**Calculated minimum direct gaps for crystals that contain silver**

I ran optB88-vdW calculations in SIESTA for 6 crystals that contain silver, and the table collects the resulting minimum direct gaps. I used crystal structures that had already been relaxed with PBE. The mean atomic mass in the table follows from the formula alone, not from any calculation.

| crystal | mean atomic mass (u) | minimum direct gap (eV) |
|---|---|---|
| LuAgPF (R3m) | 83 | 0.742 |
| BaAg2SnSe4 (I222) | 98 | 0.550 |
| Rb2ScAgBr6 (Fm-3m) | 80 | 2.891 |
| Li4AgBr5 (I4/mmm) | 54 | 3.462 |
| CuAgBr2 (P3m1) | 83 | 0.666 |
| NaAgH2S2 (Pccm) | 33 | 2.033 |

Li4AgBr5 has the largest minimum direct gap here (3.462 eV), while BaAg2SnSe4 sits at the other end with 0.550 eV. As a rule of thumb, the minimum direct gap and the mean atomic mass pull in opposite directions here: where the minimum direct gap is larger, the mean atomic mass tends to be lower. The rule does not hold for Rb2ScAgBr6 compared with NaAgH2S2. Its minimum direct gap is larger (2.891 eV versus 2.033 eV), but its mean atomic mass is higher (80 u versus 33 u).